For 10 crystals of space group Imma, the table reports the mean nearest-neighbour distance, formation energy and density as calculated with LDA in VASP 6.6.1.

| crystal | mean nearest-neighbour distance (Å) | formation energy (eV/atom) | density (g/cm³) |
|---|---|---|---|
| PdPt | 2.74 | -0.030 | 17.28 |
| AlPtPb | 2.70 | -0.364 | 12.57 |
| TaNbC2 | 2.21 | -0.653 | 11.40 |
| MgCuAg | 2.63 | -0.106 | 6.91 |
| GeSnTe2 | 3.00 | -0.171 | 6.63 |
| MgSn2O4 | 2.08 | -2.091 | 5.76 |
| MgZnO2 | 2.09 | -2.381 | 5.47 |
| MgGe2O4 | 1.92 | -2.139 | 4.94 |
| ScAlN2 | 2.09 | -1.847 | 4.31 |
| LiAlH2CO5 | 1.31 | -2.181 | 2.44 |

A larger mean nearest-neighbour distance generally goes along with a higher formation energy in this table, although the trend is not strict. Against the trend, the formation energy of MgZnO2 is lower than that of MgGe2O4, -2.381 eV/atom against -2.139 eV/atom, although its mean nearest-neighbour distance is larger, 2.09 Å against 1.92 Å.